Results for crystals of space group Pmn2_1: net spin moments per atom

Using GPAW at the PBEsol level, we obtain the net spin moments per atom of 15 crystals of space group Pmn2_1, listed in the table. Unlike the other columns, the mean atomic mass results from the formula alone.

```
crystal	mean atomic mass (u)	net moment per atom (μB)
MgCuO2	30	0.195
HfMnSi2	72	0.247
FeOF	30	0.000
FeCo2WP2	70	0.368
TiMnSi2	40	0.225
VSeO	49	0.402
ZrMnSi2	51	0.246
Na2CoGeO4	30	0.375
MnCrSi2	41	0.251
Fe3NiB4	34	0.295
MnFeB2	33	0.761
Cr2SbAs	75	1.204
MoSnO4	46	0.332
MgCoO2	29	0.750
Fe3NiAs2	63	0.669
```

Comparing the mean atomic mass with the net spin moment per atom, we see no consistent pattern.